Table of change in volume per atom, distance to the site's neighbours and maximum gap near the Fermi level for chlorine-doped crystals that contain oxygen

The change in volume per atom, distance to the site's neighbours and maximum gap near the Fermi level in this table were calculated for 11 chlorine-doped crystals that contain oxygen with PBEsol. The calculations were run in the unnamed code.

```
crystal     crystal structure                      defect  change in volume (%)  mean distance to neighbours (Å)  max. gap near the Fermi level (eV)
Ca3SiO5                   R3m  Cl-doped, cell of 27 atoms                   5.6                            2.576                                2.22
Sc2O3                    C2/m  Cl-doped, cell of 30 atoms                   2.6                            2.511                                3.51
TaAlO4                   C2/m  Cl-doped, cell of 36 atoms                   2.8                            2.468                                3.52
Sc2AlGaO6                  Cm  Cl-doped, cell of 40 atoms                   3.4                            2.512                                2.51
SiGeO4                     C2  Cl-doped, cell of 36 atoms                   4.3                            2.215                                3.91
Mg3Zn2HgO6                 C2  Cl-doped, cell of 36 atoms                   3.6                            2.416                                0.95
Mg2ZnCdO4              P4/mmm  Cl-doped, cell of 32 atoms                   5.8                            2.441                                0.22
HfGeO4                 I4_1/a  Cl-doped, cell of 24 atoms                   5.8                            2.344                                2.76
InBO3                    R-3c  Cl-doped, cell of 40 atoms                   5.2                            1.843                                2.36
GeTe2O6                P2_1/c  Cl-doped, cell of 36 atoms                   3.9                            2.611                                1.90
SrTiO3       cubic perovskite  Cl-doped, cell of 40 atoms                   3.3                            2.243                                1.76
```

In this table, the distance to the site's neighbours and the change in volume per atom show no clear relation to each other.